Ionisation energy, electron affinity and minimum direct gap for a set of films that contain selenium

I run HSE06@PBE calculations in GPAW 26.7.0 for 15 films that contain selenium, and the table shows the resulting ionisation energy, electron affinity and minimum direct gap. The structures come from an earlier relaxation with PBE, not with the method used here.

```
crystal          crystal structure                     film  ionisation energy (eV)  electron affinity (eV)  minimum direct gap (eV)
GaAgSe2(110)                 I-42d                    6.4 Å                   6.448                    3.98                    2.466
Mg2SeS(11-20)                 P3m1                    4.1 Å                   7.151                    2.96                    4.352
BaSeS(010)                      Cc                    4.9 Å                   5.926                    3.16                    2.806
NaBiSe2(001)                 Fd-3m                    6.0 Å                   5.338                    3.03                    2.305
Mg3Zn3Se5S(010)                 Cm                    6.2 Å                   6.614                    3.35                    3.266
LiSbSe2(010)                P2_1/m                    8.6 Å                   5.388                    4.43                    0.964
ZnBeSe2(110)                 I-42d                    5.8 Å                   6.579                    3.53                    3.179
HgSe(10-10)                 P3_221                   12.4 Å                   6.367                    4.26                    2.132
Pb5SeS4(100)                  C2/m                   12.3 Å                   5.218                    3.67                    1.547
Cd5Te3Se2(110)                   –  12 Å, Se at the surface                   5.832                    4.26                    1.574
BiSeCl(001)                   Pnma                   11.7 Å                   6.505                    4.16                    2.413
SnSe2(001)                   Fd-3m                    8.3 Å                   6.183                    5.16                    1.025
MgZn2SeS2(100)               I-4m2                    6.0 Å                   6.493                    3.33                    3.164
Zn4CdSe4S(100)                Imm2                    6.1 Å                   6.455                    3.71                    2.749
Pb3TeSeS(010)                 Imm2                    9.5 Å                   4.847                    3.64                    1.302
```

Crystals with a larger electron affinity mostly have a smaller minimum direct gap, though not without exception. ZnBeSe2(110) and NaBiSe2(001) go against this: ZnBeSe2(110) has the larger electron affinity (3.53 eV against 3.03 eV), yet its minimum direct gap is larger, 3.179 eV against 2.305 eV. I find the same kind of exception when I compare BiSeCl(001) with Pb3TeSeS(010). With 4.16 eV against 3.64 eV, BiSeCl(001) has the larger electron affinity, and still its minimum direct gap is larger: 2.413 eV, where Pb3TeSeS(010) gives 1.302 eV. The electron affinity is largest for SnSe2(001), at 5.16 eV, and smallest for Mg2SeS(11-20), at 2.96 eV. Compare Zn4CdSe4S(100) and Pb3TeSeS(010). Their electron affinity is nearly equal, 3.71 eV against 3.64 eV, yet the minimum direct gap is 2.749 eV for the one and 1.302 eV for the other.